Mean nearest-neighbour distance and density of crystals that contain germanium from calculation

For 7 crystals that contain germanium, the mean nearest-neighbour distance and density given in the table were obtained from PBEsol calculations performed with GPAW.

```
crystal            structure  mean nearest-neighbour distance (Å)  density (g/cm³)
Si5GeN8                  I-4                               1.7547             3.87
GeO2                    C2/m                               1.9001             5.82
Si5GeSn2                Pmm2                               2.4246             3.97
SrGeS3      cubic perovskite                               2.5751             3.96
Zr4Si7Ge                  Cm                               2.5780             5.32
Nb2W2Si7Ge                Pm                               2.6313             8.07
Zr4Ge3Sn                P3m1                               2.6922             6.83
```

Among the crystals in the table, Zr4Ge3Sn has the largest mean nearest-neighbour distance (2.6922 Å), whereas Si5GeN8 has the smallest (1.7547 Å). A higher density is mostly found in crystals whose mean nearest-neighbour distance is also larger. Not all pairs follow the trend. For SrGeS3, the mean nearest-neighbour distance is larger than for GeO2 (2.5751 Å against 1.9001 Å), while the density of SrGeS3 (3.96 g/cm³) is lower than that of GeO2 (5.82 g/cm³).